Change in volume per atom, density of states near the Fermi level and distance to the site's neighbours across point defects in crystals that contain germanium

We ran PBEsol calculations in GPAW 26.7.0 on 14 point defects in crystals that contain germanium, and what you see in the table are the resulting change in volume per atom, density of states near the Fermi level and distance to the site's neighbours.

| crystal | crystal structure | defect | change in volume (%) | DOS within 0.4 eV of the Fermi level (states/eV per atom) | mean distance to neighbours (Å) |
|---|---|---|---|---|---|
| Ti2Zn3Ge3 | C2/m | 16.7% Ga | 0.14 | 0.37 | 2.784 |
| Si5Ge6Pb | P3m1 | 20% Bi | 9.96 | 0.23 | 2.755 |
| Ge7C | P3m1 | 14.3% Bi | 10.92 | 0.28 | 2.734 |
| Hf4Co7Ge6 | Im-3m | 25% Ti | -1.71 | 0.50 | 2.725 |
| Cu3Ge | P-6m2 | In-doped, cell of 36 atoms | 1.48 | 0.33 | 2.718 |
| PdPtSiGe | Pmn2_1 | 12.5% Ga | -0.23 | 0.26 | 2.664 |
| W3Si5Ge | Cm | As-doped, cell of 27 atoms | 0.85 | 0.18 | 2.663 |
| W4Si5Ge3 | Amm2 | 25% Mo | -0.14 | 0.17 | 2.641 |
| CoNiSi2Ge2 | R3m | Pd-doped, cell of 24 atoms | 3.12 | 0.29 | 2.489 |
| Si2GeC | R3m | As-doped, cell of 32 atoms | 6.20 | 0.16 | 2.417 |
| Si8Ge7C | Amm2 | 7.14% As | -0.21 | 0.08 | 2.409 |
| Si2Ge3C | P3m1 | 8.33% Al | -0.08 | 0.14 | 2.370 |
| Si4GeC3 | P-43m | P-doped, cell of 32 atoms | -1.54 | 0.05 | 2.187 |
| Si5Ge3Sn3C5 | Pm | 10% B | 0.93 | 0.14 | 1.913 |

Among these crystals, Ti2Zn3Ge3 with 16.7% Ga has the largest distance to the site's neighbours, 2.784 Å, while Si5Ge3Sn3C5 with 10% B has the smallest, 1.913 Å. There's a tendency here. Where the density of states near the Fermi level is higher, the distance to the site's neighbours is usually larger as well. If you compare In-doped Cu3Ge with Si5Ge6Pb with 20% Bi, it goes against the trend. In-doped Cu3Ge has the higher density of states near the Fermi level (0.33 states/eV per atom against 0.23 states/eV per atom), and still its distance to the site's neighbours (2.718 Å) is smaller than that of Si5Ge6Pb with 20% Bi (2.755 Å). The 6 crystals that contain carbon have a mean distance to the site's neighbours of 2.338 Å, and the rest have one of 2.680 Å.